The table below lists the formation energy and effective electron mass of 9 crystals of four elements, calculated with WC in SIESTA.

| crystal | structure | formation energy (eV/atom) | electron mass (mₑ) |
|---|---|---|---|
| CaHfO2F2 | R3m | -3.767 | 1.61 |
| Zr2HfTiO8 | Cm | -3.478 | 0.88 |
| TaNbAg2O6 | R3 | -2.113 | 0.55 |
| ScAl2BiO6 | R3 | -2.749 | 0.54 |
| BaSrHf2O6 | Fm-3m | -3.581 | 0.45 |
| BaSrZn2O4 | Amm2 | -2.253 | 0.31 |
| MgZnGeO4 | Cm | -1.813 | 0.28 |
| MgZn2Si3N6 | P31m | -0.867 | 0.25 |
| Mg2ZnCdSe4 | P-42m | -0.919 | 0.13 |

MgZn2Si3N6 has the highest formation energy in the table, -0.867 eV/atom, and CaHfO2F2 the lowest, -3.767 eV/atom. As a rule, a higher formation energy goes with a smaller effective electron mass in this table, with some exceptions.

Compare TaNbAg2O6 and BaSrHf2O6: the formation energy is higher for TaNbAg2O6 (-2.113 eV/atom, against -3.581 eV/atom), but the effective electron mass is larger (0.55 mₑ, against 0.45 mₑ). The 3 crystals that contain hafnium have a mean formation energy of -3.609 eV/atom, the others one of -1.786 eV/atom.